Below are 10 crystals that contain antimony with their band gap and effective electron mass. The values come from calculations with PBE, run in VASP. The band gaps here use PBE. They are usually smaller than measured values.

| crystal | structure | band gap (eV) | electron mass (mₑ) |
|---|---|---|---|
| SiSbAsO7 | P6_3 | 2.106 | 0.50 |
| TaSbO5 | Cc | 2.046 | 0.59 |
| Zr4Co4Sb3As | P-43m | 1.042 | 1.87 |
| CaMg2Sb2 | P-3m1 | 0.799 | 0.30 |
| V3Sb3N8 | Pm | 0.716 | 1.28 |
| Cs4Sb3As2P | Cm | 0.432 | 0.69 |
| LiZnSb | P6_3mc | 0.396 | 0.12 |
| LuSbN2F2 | P-4m2 | 0.370 | 0.25 |
| NaSb | P2_1/c | 0.360 | 0.24 |
| Al2In2SbAs2P | Pm | 0.308 | 0.04 |

The effective electron mass ranges from 0.04 mₑ for Al2In2SbAs2P to 1.87 mₑ for Zr4Co4Sb3As. The band gap and the effective electron mass tend to rise together. A larger band gap mostly goes with a larger effective electron mass. The tendency does not hold for SiSbAsO7 and V3Sb3N8. The band gap of SiSbAsO7 is larger (2.106 eV, against 0.716 eV for V3Sb3N8). Its effective electron mass is smaller (0.50 mₑ, against 1.28 mₑ).